**Values of defect formation energy, outward shift of the neighbours, density of states near the Fermi level and maximum shift of a host atom calculated for point defects in crystals that contain nitrogen**

The table lists the calculated defect formation energy, outward shift of the neighbours, density of states near the Fermi level and maximum shift of a host atom of 17 point defects in crystals that contain nitrogen. All values were obtained with PBEsol in the unnamed code.

| crystal | crystal structure | defect | defect formation energy (eV) | mean outward shift of neighbours (Å) | DOS within 0.4 eV of the Fermi level (states/eV per atom) | max. shift of a host atom (Å) |
|---|---|---|---|---|---|---|
| Sc3TiN4 | Pm-3m | Sc vacancy, cell of 31 atoms | 6.921 | 0.1 | 0.1 | 0.189 |
| NbVN2 | P-6 | V vacancy (site 3 of 3), cell of 35 atoms | 4.822 | 0.1 | 0.3 | 0.128 |
| HfTi2CN2 | I4/mmm | Ti vacancy, cell of 29 atoms | 4.158 | 0.1 | 0.3 | 0.156 |
| ZrN | I4/mmm | Zr vacancy, +1.6% biaxial strain in the (001) plane, cell of 31 atoms | 3.775 | 0.1 | 0.3 | 0.087 |
| Zr3HfCN3 | Pmmm | Hf vacancy, cell of 31 atoms | 3.714 | 0.1 | 0.2 | 0.128 |
| ZrHfCN | R3m | N vacancy, cell of 27 atoms | 3.150 | 0.1 | 0.2 | 0.068 |
| ZrHfTi2N4 | C2/m | N vacancy (next to 2 Hf, 3 Ti and 1 Zr), cell of 31 atoms | 3.075 | 0.1 | 0.4 | 0.114 |
| HfTi2N3 | P-3m1 | N vacancy (next to 6 Ti), cell of 23 atoms | 2.963 | 0.1 | 0.4 | 0.076 |
| Nb2WCN2 | Amm2 | W vacancy, cell of 29 atoms | 2.016 | 0.1 | 0.3 | 0.144 |
| Ti4C3N | R-3m | C-on-N antisite, cell of 32 atoms | 2.007 | 0.0 | 0.2 | 0.014 |
| Hf3Ti3C2N4 | Cm | C vacancy (next to 2 Hf and 4 Ti), cell of 35 atoms | 1.467 | 0.1 | 0.3 | 0.211 |
| Zr3InN2 | P6_3/mmc | Zr-on-In antisite, cell of 36 atoms | 0.809 | 0.0 | 0.5 | 0.025 |
| NbMoN2 | P-6m2 | N vacancy, cell of 47 atoms | 0.660 | 0.0 | 0.4 | 0.070 |
| WMo7N8 | Pmm2 | Mo vacancy (site 5 of 5), cell of 31 atoms | 0.244 | 0.0 | 0.4 | 0.096 |
| ZrHfTiN3 | Imm2 | Ti-on-Hf antisite, cell of 30 atoms | 0.093 | 0.0 | 0.4 | 0.067 |
| ZrHf3Nb4N8 | P-6m2 | Zr-on-Hf antisite, cell of 32 atoms | −0.118 | 0.0 | 0.4 | 0.018 |
| CrW3C2N2 | Fmm2 | Cr-on-W antisite (next to 4 C and 2 N), −2.4% biaxial strain in the (001) plane, cell of 24 atoms | −0.166 | 0.0 | 0.4 | 0.040 |

Where the defect formation energy is higher, the outward shift of the neighbours is mostly larger too. Counter to this tendency, the outward shift of the neighbours of the C-on-N antisite in Ti4C3N (0.0 Å) is smaller than that of the C vacancy in Hf3Ti3C2N4 (0.1 Å), even though the defect formation energy of the C-on-N antisite in Ti4C3N is higher (2.007 eV vs 1.467 eV). The defects considered carry no charge, and the pure elements were taken as the reservoirs for exchanged atoms.